For 16 films that contain manganese the maximum atomic spin moment, surface energy, work function and mean nearest-neighbour distance were computed with PBEsol, using VASP, and the results are listed below.

| crystal | crystal structure | film | max. spin moment of an atom (μB) | surface energy (J/m²) | work function (eV) | mean nearest-neighbour distance (Å) |
|---|---|---|---|---|---|---|
| MnBi(10-10) | NiAs type | 14.6 Å | 3.524 | 0.84 | 4.363 | 2.7782 |
| BaMn2P2(101) | I4/mmm | 10.8 Å | 2.791 | 1.36 | 3.958 | 2.4243 |
| MnAl2Cu(110) | P4/mmm | 5.9 Å | 2.895 | 1.72 | 4.717 | 2.5353 |
| MnFeNiPd(110) | P4mm | 5.7 Å | 3.953 | 2.04 | 4.589 | 2.4603 |
| MnNi(110) | CsCl type | 4.1 Å | 3.636 | 2.01 | 4.553 | 2.4078 |
| MnFe2(001) | Fmmm | 5.9 Å | 2.085 | 2.96 | 5.005 | 2.3703 |
| MnPdGe(10-10) | P-62m | 10.2 Å | 3.567 | 1.61 | 4.561 | 2.5342 |
| MnGaCo2(110) | Heusler | 4.0 Å | 3.185 | 2.41 | 4.668 | 2.3770 |
| MnNi2Sn(110) | Heusler | 4.2 Å | 3.715 | 1.49 | 4.437 | 2.4739 |
| MnO2(001) | rutile | 7.1 Å | 2.633 | 2.00 | 5.566 | 1.7950 |
| Mn2Fe3(100) | C2/m | 5.7 Å | 2.395 | 3.36 | 4.141 | 2.3454 |
| Mn2AlAu(110) | Pmmm | 6.7 Å | 3.453 | 1.52 | 4.661 | 2.6412 |
| MnFe2Ni3(110) | Pmmm | 4.0 Å | 3.580 | 2.37 | 4.765 | 2.3681 |
| Nb2MnCrP2(100) | Pmn2_1 | 5.3 Å | 2.698 | 2.80 | 4.328 | 2.3865 |
| MnAlNi2(110) | Heusler | 6.1 Å | 3.562 | 2.02 | 4.806 | 2.4264 |
| Mn2FeGe(100) | Ama2 | 8.2 Å | 2.547 | 2.17 | 4.726 | 2.4226 |

In most cases, a crystal whose mean nearest-neighbour distance is larger has a surface energy that is lower. An example that does not fit is Nb2MnCrP2(100) against MnO2(001): 2.3865 Å against 1.7950 Å in mean nearest-neighbour distance, but 2.80 J/m² against 2.00 J/m² in surface energy, so the surface energy of Nb2MnCrP2(100) is higher. BaMn2P2(101) and Nb2MnCrP2(100) almost match in mean nearest-neighbour distance (2.4243 Å, 2.3865 Å), and still the surface energy separates them clearly (1.36 J/m², 2.80 J/m²).